Table of bulk modulus, volume per atom and minimum optical phonon frequency for crystals of space group I4mm

Below are 11 crystals of space group I4mm with their bulk modulus, volume per atom and minimum optical phonon frequency. All values were calculated with PBEsol using the unnamed plane-wave code.

| crystal | bulk modulus (GPa) | volume per atom (Å³) | min. optical phonon at Γ (cm⁻¹) |
|---|---|---|---|
| Al3NiRu | 170 | 13.0 | 156 |
| TaCrN2 | 154 | 10.9 | 146 |
| ZrHfCu | 124 | 18.4 | 134 |
| BaCuGe3 | 70 | 20.5 | 100 |
| YScInN3 | 178 | 12.8 | 97 |
| SrCuGe3 | 73 | 19.5 | 95 |
| MgGa3Pt | 86 | 17.5 | 87 |
| BaAl2AuGe | 71 | 21.8 | 83 |
| ZrTiMoN3 | 282 | 10.4 | 78 |
| SrZn3Ga | 59 | 19.6 | 63 |
| Na2InAgO2 | 40 | 16.9 | 37 |

Where the bulk modulus is higher, the volume per atom is mostly smaller. SrCuGe3 goes against this: its bulk modulus is higher than that of Na2InAgO2 (73 GPa against 40 GPa), yet its volume per atom is larger (19.5 Å³ against 16.9 Å³). One more exception: for BaAl2AuGe the bulk modulus is higher than for SrZn3Ga, 71 GPa compared with 59 GPa, but the volume per atom is larger, 21.8 Å³ compared with 19.6 Å³.